This table covers 13 crystals of space group P6_3mc. Their elastic constant C44, longitudinal speed of sound and density were calculated in SevenNet at the SevenNet-l3i5 level.

\begin{tabular}{lrrr}
\hline
crystal & C44 (GPa) & longitudinal speed of sound (km/s) & density (g/cm³) \\
\hline
MgO & 43.30 & 8.1 & 2.7 \\
B4P3N & 111.08 & 10.6 & 3.0 \\
TiSiC2 & 41.31 & 8.3 & 3.5 \\
VSiC2 & 44.22 & 9.0 & 3.9 \\
Ga2InP3 & 29.41 & 5.1 & 4.2 \\
ZrSiC2 & 21.98 & 6.9 & 4.3 \\
Mg2Ge3O8 & 49.86 & 7.1 & 4.7 \\
Ga2InAs3 & 23.54 & 4.1 & 5.1 \\
MoSiC2 & 29.43 & 8.2 & 5.3 \\
ZnO & 34.54 & 5.9 & 5.4 \\
ScCdGe & 28.57 & 3.9 & 6.2 \\
Mg2Hf3O8 & 36.24 & 5.3 & 7.2 \\
Hg2SeS & 11.26 & 2.9 & 7.3 \\
\hline
\end{tabular}

Crystals with a higher longitudinal speed of sound tend to have a lower density. Despite a longitudinal speed of sound of 8.2 km/s, higher than the 5.1 km/s of Ga2InP3, MoSiC2 has a density of 5.3 g/cm³, which is higher than the 4.2 g/cm³ of Ga2InP3. Of all entries, Hg2SeS has the highest density, at 7.3 g/cm³, and MgO the lowest, at 2.7 g/cm³.